I calculated the change in volume per atom and distance to the site's neighbours of 17 point defects in crystals that contain silicon with PBEsol in GPAW 26.7.0, and the results are in the table below.

| crystal | crystal structure | defect | change in volume (%) | mean distance to neighbours (Å) |
|---|---|---|---|---|
| Ru2Si3 | P-4c2 | 12.5% Co | -1.645 | 2.3580 |
| Si | diamond | 6.25% P | -1.410 | 2.3591 |
| Si13Ge3 | Cm | 7.69% P | -1.407 | 2.3335 |
| SrSi2 | P4_132 | La-doped, cell of 48 atoms | -0.285 | 3.2253 |
| Si3Ge | P-6m2 | 1.85% P | -0.161 | 2.3853 |
| RuSi | P2_13 | 12.5% Al | 0.369 | 2.6814 |
| Cu2HgSiTe4 | I-42m | Ga-doped, cell of 32 atoms | 0.369 | 2.6197 |
| Si5Ge9 | R3m | As-doped, cell of 42 atoms | 0.588 | 2.5048 |
| Si2Ge3Sn | Pmn2_1 | Al-doped, cell of 24 atoms | 0.968 | 2.4650 |
| Si3GeSnC3 | P3m1 | 16.7% N | 1.027 | 2.0490 |
| SiGeO4 | Cmmm | 12.5% N, +1% biaxial strain in the (001) plane | 1.037 | 1.8767 |
| PdPt3Si3Ge | Pm | 16.7% As, +1.5% biaxial strain in the (100) plane | 1.187 | 2.6736 |
| Si5Ge7 | Cm | In-doped, cell of 36 atoms | 1.194 | 2.5283 |
| NbSi2 | P6_222 | 16.7% Sc | 1.481 | 2.7142 |
| SiS2 | I-42d | Au-doped, cell of 24 atoms | 1.974 | 2.3584 |
| CoMoSi | half-Heusler | 25% Ru | 3.596 | 2.4712 |
| CoNiSi4 | R-3m | 25% Ge | 4.255 | 2.3644 |

The distance to the site's neighbours does not follow the change in volume per atom in any obvious pattern here. CoNiSi4 with 25% Ge has the largest change in volume per atom in the table, 4.255 %, and Ru2Si3 with 12.5% Co the smallest, -1.645 %.